### Point defects in crystals that contain lanthanum, with calculated substitution energy and maximum gap near the Fermi level

Listed below are 9 point defects in crystals that contain lanthanum with their substitution energy and maximum gap near the Fermi level, as calculated with PBE in VASP.

```
crystal    crystal structure                                                               defect  substitution energy (eV)  max. gap near the Fermi level (eV)
Sr2LaFeO6                R-3                                           Na-doped, cell of 30 atoms                     4.086                                0.59
LaZnPO                P4/nmm  Al-doped, −2.4% biaxial strain in the (001) plane, cell of 32 atoms                     0.335                                0.76
NaLaSeO                  R3m                                            I-doped, cell of 52 atoms                     1.416                                1.89
LaYAl2O6                Imm2                                           Pb-doped, cell of 40 atoms                     8.865                                1.92
LaClO                 P4/nmm                                           As-doped, cell of 24 atoms                     8.628                                1.96
La2AlGaO6                R-3                                           Ge-doped, cell of 40 atoms                     2.697                                2.85
LaAgO2                  R-3m                                           Ba-doped, cell of 28 atoms                     3.783                                2.87
La4Y2O9                 P3m1                                           Hf-doped, cell of 45 atoms                     0.952                                2.92
La2Zr2O7               Fd-3m                                           Cl-doped, cell of 44 atoms                     6.295                                3.49
```

Of the crystals listed, Cl-doped La2Zr2O7 had the largest maximum gap near the Fermi level, 3.49 eV, and Na-doped Sr2LaFeO6 had the smallest maximum gap near the Fermi level, 0.59 eV. No clear relation between the maximum gap near the Fermi level and the substitution energy appeared in this table. For I-doped NaLaSeO the maximum gap near the Fermi level came to 1.89 eV and for Pb-doped LaYAl2O6 to 1.92 eV, almost the same, yet the substitution energy was 1.416 eV for I-doped NaLaSeO and 8.865 eV for Pb-doped LaYAl2O6.